**Crystals of space group P3m1 that contain sulfur and their calculated effective electron mass, maximum zone-centre phonon frequency without LO shift, effective hole mass and formation energy**

Using PBEsol in GPAW 26.7.0, we obtain the effective electron mass, maximum zone-centre phonon frequency without LO shift, effective hole mass and formation energy of 6 crystals of space group P3m1 that contain sulfur. The table below lists the results.

```
crystal     electron mass (mₑ)  max. phonon at Γ, no LO shift (cm⁻¹)  hole mass (mₑ)  formation energy (eV/atom)
Zn4SeS3                    0.1                                   336             0.4                     −0.7790
MgPb2SeS2                  0.3                                   343             0.2                     −0.7847
Zn2Be2SeS3                 0.2                                   615             0.4                     −0.8610
BaBeS2                     0.3                                   577             0.7                     −1.0129
Zn4Te2SeS                  0.1                                   310             0.2                     −0.5199
LiInS2                     0.2                                   428             0.8                     −0.8651
```

- In most cases, a crystal with a higher formation energy has a lower maximum zone-centre phonon frequency without LO shift.
- An exception is Zn2Be2SeS3: its formation energy of −0.8610 eV/atom is higher than that of BaBeS2 (−1.0129 eV/atom), while its maximum zone-centre phonon frequency without LO shift of 615 cm⁻¹ is higher than that of BaBeS2 (577 cm⁻¹).
- The maximum zone-centre phonon frequency without LO shift ranges from 310 cm⁻¹ for Zn4Te2SeS to 615 cm⁻¹ for Zn2Be2SeS3.
- The formation energy hardly separates Zn2Be2SeS3 (−0.8610 eV/atom) from LiInS2 (−0.8651 eV/atom), yet their maximum zone-centre phonon frequency without LO shift does: 615 cm⁻¹ against 428 cm⁻¹.